This table lists the minimum direct gap and effective hole mass of 9 crystals that contain zinc. The values were calculated with r2SCAN+rVV10 in VASP. The calculations did not produce the mean atomic mass. It was worked out from the formula.

```
crystal	minimum direct gap (eV)	hole mass (mₑ)	mean atomic mass (u)
ZnPb3Se2S2 (Cm)	1.663	0.63	113.6
ZnCdTe2 (P-3m1)	0.601	0.35	108.2
ZnPb3O4 (P4mm)	1.987	1.52	93.9
ZnPbS2 (P3m1)	1.689	0.57	84.2
ZnCdSe2 (P-3m1)	1.434	0.81	83.9
ZnSn3O4 (P4mm)	1.895	0.83	60.7
ZnGeSn2O4 (Pm)	2.086	0.55	54.9
Zn2GeSn3O6 (P4mm)	1.715	0.83	54.6
ZnS (Cmcm)	2.655	0.43	48.7
```

The columns for mean atomic mass and minimum direct gap show a trend. The minimum direct gap mostly decreases as the mean atomic mass increases. The trend does not hold for ZnPb3O4 and ZnCdSe2. ZnPb3O4 has a mean atomic mass of 93.9 u, while ZnCdSe2 has 83.9 u. However, ZnPb3O4 has a minimum direct gap of 1.987 eV, which is larger than the 1.434 eV of ZnCdSe2. The minimum direct gap ranges from 0.601 eV for ZnCdTe2 to 2.655 eV for ZnS.